### Calculated band gap, lattice parameter a and formation energy of crystals of space group P-31m

The following table gives band gap, lattice parameter a and formation energy for each of 11 crystals of space group P-31m, as calculated at the r2SCAN+rVV10 level in VASP 6.6.1.

```
crystal,band gap (eV),a (Å),formation energy (eV/atom)
TlGeTe3,0.0,7.26,-0.0789
GaGeTe3,0.3,6.96,-0.1528
AlPbTe3,0.0,7.42,-0.1858
InSiTe3,0.6,7.08,-0.2931
GeSn2Se6,0.6,6.50,-0.3485
TiPt2S6,0.9,6.01,-0.7989
TiSn2S6,0.3,6.25,-0.8397
PbAs2O6,2.9,4.89,-1.4982
PbSb2O6,2.5,5.31,-1.6718
Hf2TiS6,0.8,6.16,-1.7742
Mg2CdCl6,4.9,6.39,-1.9330
```

When the crystals are compared pairwise, the one with the larger band gap mostly has the lower formation energy. An exception is found in InSiTe3 and TiSn2S6. The band gap is 0.6 eV for InSiTe3 and 0.3 eV for TiSn2S6, so InSiTe3 has the larger band gap, while its formation energy, −0.2931 eV/atom, is higher than that of TiSn2S6, −0.8397 eV/atom. The mean band gap is 1.8 eV for the crystals outside the group of 4 that contain tellurium, and 0.2 eV within that group.